Point defects in crystals that contain nitrogen: maximum shift of a host atom and outward shift of the neighbours

Here 11 point defects in crystals that contain nitrogen are compared by their maximum shift of a host atom and outward shift of the neighbours, each value calculated with PET-OMat-S as implemented in UPET 0.3.1.

```
crystal     crystal structure                                                                  defect  max. shift of a host atom (Å)  mean outward shift of neighbours (Å)
Ta4CN                   P-3m1                                       C-on-N antisite, cell of 24 atoms                            0.0                                -0.009
Ti3TaN4                 P-3m1                       Ta-on-Ti antisite (site 1 of 2), cell of 32 atoms                            0.1                                 0.000
GaAlN2                    R3m                                     Ga-on-Al antisite, cell of 28 atoms                            0.1                                 0.056
ZrHfN2                  P-6m2                                             N vacancy, cell of 47 atoms                            0.1                                 0.026
Sc2Al2InN5               R-3m                     N vacancy (next to 3 Al and 3 Sc), cell of 39 atoms                            0.1                                 0.057
Ti3Al2MoN2               P3m1                                            Mo vacancy, cell of 31 atoms                            0.1                                -0.028
HfTi3CN3                  R3m  Hf vacancy, +4.5% biaxial strain in the (0001) plane, cell of 31 atoms                            0.1                                 0.101
Ge3N4                   I-43d                                             N vacancy, cell of 27 atoms                            0.1                                -0.069
ScAl2InN4                P2/m               N vacancy (next to 3 Al, 2 In and 1 Sc), cell of 31 atoms                            0.2                                 0.038
V2SiS2N2                P-6m2                                             S vacancy, cell of 27 atoms                            0.4                                 0.103
NaNO3                    R-3c                                             N vacancy, cell of 39 atoms                            1.1                                -0.360
```

For this set, knowing maximum shift of a host atom tells us little about outward shift of the neighbours. The outward shift of the neighbours ranges from -0.360 Å for the N vacancy in NaNO3 up to 0.103 Å for the S vacancy in V2SiS2N2.